Computed elastic constant C12, refractive index, elastic constant C33 and elastic constant C13 of crystals that contain aluminium

The table below lists the elastic constant C12, refractive index, elastic constant C33 and elastic constant C13 of 6 crystals that contain aluminium. I calculated all values with PBE+D3(BJ) in VASP 6.6.1.

```
crystal	C12 (GPa)	long-wavelength refractive index	C33 (GPa)	C13 (GPa)
AlGaSeS (P3m1)	27	2.6	38.84	10
Al2SeS (P6_3mc)	27	2.5	37.84	10
Al2S3 (P-3m1)	48	2.5	47.08	10
Al4SeS3 (P3m1)	28	2.5	38.73	10
MgAl2Se2S2 (R-3m)	35	2.3	52.71	14
YAlO3 (P3m1)	122	2.0	73.36	58
```

I find the highest refractive index for AlGaSeS, 2.6, and the lowest for YAlO3, 2.0. As a tendency, the elastic constant C13 falls as the refractive index rises in this table.